Table 1 lists the Fermi velocity, lattice parameter c and density of 7 crystals of the WC type, calculated at the r2SCAN+rVV10 level with VASP. Only the mean atomic mass is derived from the formula, not from the calculations.

| crystal | mean Fermi velocity (×10⁵ m/s) | c (Å) | mean atomic mass (u) | density (g/cm³) |
|---|---|---|---|---|
| TiCo | 2.404 | 3.72 | 53 | 6.70 |
| TiS | 2.534 | 3.21 | 40 | 4.50 |
| NiMo | 4.609 | 4.27 | 77 | 9.79 |
| CoCu | 5.357 | 4.23 | 61 | 9.11 |
| MoC | 5.824 | 2.82 | 54 | 8.69 |
| WN | 7.504 | 2.89 | 99 | 16.22 |
| BP | 16.275 | 2.61 | 21 | 3.36 |

Across the table, lattice parameter c and Fermi velocity broadly move in opposite directions. Exceptions do occur. NiMo has a larger lattice parameter c than TiCo (4.27 Å against 3.72 Å), yet its Fermi velocity is higher (4.609 ×10⁵ m/s against 2.404 ×10⁵ m/s). At 4.27 Å, the lattice parameter c of NiMo is the largest in the table. That of BP, 2.61 Å, is the smallest.